Computed c-axis product of resistivity and mean free path and c-axis Drude plasma energy of crystals of space group P-3m1

For 10 crystals of space group P-3m1, c-axis product of resistivity and mean free path and c-axis Drude plasma energy were calculated with PBEsol in VASP. The table sums up what came out. Keep in mind that the mean atomic mass is taken from the formula rather than calculated.

| crystal | mean atomic mass (u) | c-axis product of resistivity and mean free path (×10⁻¹⁶ Ω m²) | c-axis Drude plasma energy (eV) |
|---|---|---|---|
| PtRu | 148.1 | 7.13 | 6.0 |
| Al2Co | 37.6 | 7.64 | 6.4 |
| Ta2NbC3 | 81.8 | 7.72 | 7.5 |
| Mg2ZnAu3 | 117.5 | 9.26 | 8.4 |
| Ti2NbC3 | 37.4 | 10.27 | 5.4 |
| In3Au2 | 147.7 | 11.62 | 7.1 |
| Sr2CaHg3 | 136.2 | 13.99 | 4.9 |
| Ta3C2 | 113.4 | 16.39 | 3.5 |
| ZrTi | 69.5 | 20.68 | 2.8 |
| LiTiO2 | 21.7 | 152.83 | 1.2 |

Sorting by c-axis Drude plasma energy mostly sorts by c-axis product of resistivity and mean free path in reverse: crystals with a higher c-axis Drude plasma energy generally show a smaller c-axis product of resistivity and mean free path. Compare Mg2ZnAu3 with PtRu: Mg2ZnAu3 has the higher c-axis Drude plasma energy, 8.4 eV against 6.0 eV, and still its c-axis product of resistivity and mean free path is larger, 9.26 ×10⁻¹⁶ Ω m² against 7.13 ×10⁻¹⁶ Ω m². Of all the crystals listed, LiTiO2 has the largest c-axis product of resistivity and mean free path (152.83 ×10⁻¹⁶ Ω m²) and PtRu the smallest (7.13 ×10⁻¹⁶ Ω m²). Crystals that contain titanium (3 of them) average 61.26 ×10⁻¹⁶ Ω m² in c-axis product of resistivity and mean free path, compared with 10.54 ×10⁻¹⁶ Ω m² for the remainder.